Using HSE06@PBE as implemented in GPAW 26.7.0, the band gaps were calculated for 10 crystals that contain bromine. The results are shown below. The atomic positions and cell shapes come from an earlier relaxation with PBE. Keep in mind that the mean atomic mass needs no calculation of this kind, since the formula alone fixes it.

| crystal | structure | band gap (eV) | mean atomic mass (u) |
|---|---|---|---|
| LiBr | NiAs type | 6.0 | 43 |
| MgZn2Br6 | P-3m1 | 3.6 | 70 |
| Rb4P3Br3 | Cm | 2.8 | 67 |
| Cs3Na3Br2O2 | Fmmm | 2.4 | 66 |
| Rb2BrF | P4/mbm | 4.7 | 67 |
| LiAgBrCl | P3m1 | 3.4 | 58 |
| Cs3BrCl2 | P-6m2 | 5.5 | 92 |
| BaBrCl | P4/nmm | 5.6 | 84 |
| Ag3HBr2 | P-3m1 | 1.6 | 81 |
| Cd3BrCl3F2 | Fmm2 | 3.5 | 62 |

In this set, no crystal has a band gap above that of LiBr (6.0 eV), and none has one below that of Ag3HBr2 (1.6 eV). If we sort the crystals by mean atomic mass, the band gap goes up and down without a clear pattern. Compare Cs3Na3Br2O2 with Rb2BrF. Their mean atomic masses are almost equal, 66 u and 67 u, while their band gaps differ clearly: 2.4 eV against 4.7 eV.